**Computed band gaps for crystals of space group Pmm2 that contain antimony**

In VASP, with LAK, the band gaps were calculated for 15 crystals of space group Pmm2 that contain antimony, and the table reports the results. Structures used here come from an earlier relaxation with r2SCAN. The column of mean atomic mass needs no calculation, since it follows from the formula. These results do not show whether each crystal can be made. Some are known only on paper.

```
crystal      mean atomic mass (u)  band gap (eV)
Ag3Sb                         111           0.00
Ag12Sn3Sb                     111           0.00
Pd12Sn3Sb                     110           0.00
In4BiSbP2                     106           0.00
CoPdSbAs                       91           0.00
In4SbAsP2                      90           0.60
Ga2SbAs                        84           0.65
InBSbAs                        81           0.00
Ga4SbAs3                       78           0.82
Al5GaSb6                       78           1.44
Cu12Sn3Sb                      78           0.00
Al5GaSb5As                     74           1.28
Al2SbAs                        63           1.56
Al5GaSb2As4                    62           1.58
K2NbSbO6                       39           1.57
```

Averaged over the 4 crystals that contain aluminium, the band gap comes to 1.47 eV. For the others the mean is 0.33 eV. Taken over the whole table, a smaller band gap is mostly found together with a higher mean atomic mass. The tendency does not hold for In4SbAsP2 and Cu12Sn3Sb. Of the two, In4SbAsP2 has the higher mean atomic mass (90 u against 78 u), while its band gap is larger: 0.60 eV against 0.00 eV.